Listed below are the density of states near the Fermi level and work function of 15 films with (100) faces, as calculated with LDA in VASP 6.6.1. All calculations start from structures relaxed beforehand with PBE.

| crystal | crystal structure | film | DOS within 0.2 eV of the Fermi level (states/eV per atom) | work function (eV) |
|---|---|---|---|---|
| AlSb(100) | I-4m2 | 8.2 Å | 0.48 | 4.61 |
| TaSiAs(100) | P4/nmm | 3.5 Å | 0.56 | 5.04 |
| PdPtSi2(100) | Pmn2_1 | 7.1 Å | 0.39 | 5.04 |
| W2Mo3(100) | C2/m | 12.9 Å | 0.76 | 4.43 |
| CoNi2Si6(100) | I4/mmm | 7.6 Å | 0.27 | 5.12 |
| WSiGe(100) | I4mm | 8.2 Å | 0.56 | 5.08 |
| Mo3B2(100) | P4/mbm | 12.0 Å | 0.56 | 4.74 |
| Ag3Pd(100) | I4/mmm | 8.2 Å | 0.29 | 4.91 |
| Zr3Si2(100) | P4/mbm | 7.1 Å | 1.13 | 3.80 |
| MoSiGe(100) | I4mm | 8.2 Å | 0.66 | 4.98 |
| Ni2B(100) | I4/mcm | 7.5 Å | 0.69 | 4.71 |
| CaMnSi(100) | P4/nmm | 3.9 Å | 0.99 | 2.91 |
| LiY3Ag(100) | – | 8 Å, Li at the surface | 1.36 | 3.34 |
| RuMoN2(100) | Pnnm | 7.4 Å | 0.55 | 5.10 |
| W2Mo(100) | C2/m | 19.1 Å | 0.76 | 4.34 |

CoNi2Si6(100) has the largest work function of all entries (5.12 eV), while CaMnSi(100) has the smallest (2.91 eV). Crystals with a higher density of states near the Fermi level mostly have a smaller work function. WSiGe(100) and Ag3Pd(100) go against this tendency. With a density of states near the Fermi level of 0.56 states/eV per atom, WSiGe(100) is above Ag3Pd(100) (0.29 states/eV per atom), while the work function of WSiGe(100), 5.08 eV, is larger than that of Ag3Pd(100), 4.91 eV.